### Single layers: ionisation energy, electron affinity and minimum direct gap

Each row is one of 6 single layers. The columns give ionisation energy, electron affinity and minimum direct gap. Every value was calculated with LDA, using PySCF 2.15.1. The structures were relaxed beforehand with HSE06+D3.

| crystal | ionisation energy (eV) | electron affinity (eV) | minimum direct gap (eV) |
|---|---|---|---|
| SnS2 | 6.992 | 5.47 | 1.827 |
| SiS2 | 6.604 | 5.28 | 1.973 |
| Bi2Te3 | 5.483 | 4.74 | 1.102 |
| GeSbTe3 | 5.157 | 4.49 | 1.188 |
| As2Te2S | 5.097 | 4.23 | 1.038 |
| SbS2 | 4.929 | 3.56 | 1.537 |

Every crystal holds the same rank in ionisation energy as in electron affinity. For electron affinity, SnS2 leads with 5.47 eV. SbS2 comes last with 3.56 eV.